## Minimum optical phonon frequency, formation energy and basal-plane lattice thermal conductivity at 300 K of crystals of space group I-42d

Here are minimum optical phonon frequency, formation energy and basal-plane lattice thermal conductivity at 300 K for 11 crystals of space group I-42d. Every value was calculated with PBEsol, using the unnamed code.

<table>
<tr><th>crystal</th><th>min. optical phonon at Γ (cm⁻¹)</th><th>formation energy (eV/atom)</th><th>basal-plane lattice thermal conductivity at 300 K (W/(m K))</th></tr>
<tr><td>ZnBeS2</td><td>112.30</td><td>-0.96</td><td>21</td></tr>
<tr><td>MgZnS2</td><td>97.03</td><td>-1.12</td><td>13</td></tr>
<tr><td>AlCuSe2</td><td>61.20</td><td>-0.60</td><td>7</td></tr>
<tr><td>Mg2TeSe</td><td>58.54</td><td>-1.01</td><td>7</td></tr>
<tr><td>In2AsP</td><td>54.60</td><td>-0.20</td><td>34</td></tr>
<tr><td>Cd2SeS</td><td>45.19</td><td>-0.60</td><td>9</td></tr>
<tr><td>AgGaS2</td><td>34.96</td><td>-0.53</td><td>2</td></tr>
<tr><td>MgHgSe2</td><td>28.04</td><td>-0.70</td><td>1</td></tr>
<tr><td>GaAgSe2</td><td>24.65</td><td>-0.41</td><td>1</td></tr>
<tr><td>Hg2SeS</td><td>20.18</td><td>-0.20</td><td>1</td></tr>
<tr><td>Hg2TeSe</td><td>18.30</td><td>-0.17</td><td>1</td></tr>
</table>

There is a tendency for minimum optical phonon frequency and formation energy to move in opposite directions: where the minimum optical phonon frequency is higher, the formation energy is usually lower. Against the tendency, In2AsP and MgHgSe2 stand the other way round in formation energy: In2AsP has the higher minimum optical phonon frequency (54.60 cm⁻¹ vs. 28.04 cm⁻¹), but a formation energy of -0.20 eV/atom, which is higher than -0.70 eV/atom.